The table below lists the elastic constant C33, density and Young's modulus of 6 crystals of space group I4/mmm that contain oxygen, calculated with PBEsol in VASP 6.6.1.

| crystal | C33 (GPa) | density (g/cm³) | Young's modulus (GPa) |
|---|---|---|---|
| Ba4Sb2O | 65.08 | 5.381 | 56.27 |
| KLiO | 56.51 | 1.762 | 26.64 |
| Ca4Bi2O | 86.95 | 5.463 | 77.79 |
| KCuO | 63.71 | 3.392 | 38.57 |
| RbO2 | 82.75 | 3.455 | 20.51 |
| K2Na2I2O | 43.80 | 3.078 | 18.62 |

Where a crystal has a higher density than another, its elastic constant C33 is in most cases higher as well. An exception is found for Ba4Sb2O and RbO2: Ba4Sb2O has the higher density of the two (5.381 g/cm³ against 3.455 g/cm³), yet its elastic constant C33 is lower (65.08 GPa against 82.75 GPa). Ba4Sb2O and Ca4Bi2O have almost the same density (5.381 g/cm³ and 5.463 g/cm³), but clearly differ in elastic constant C33 (65.08 GPa and 86.95 GPa). When only the 3 crystals that contain potassium are considered, the mean density is 2.744 g/cm³. The rest average 4.766 g/cm³.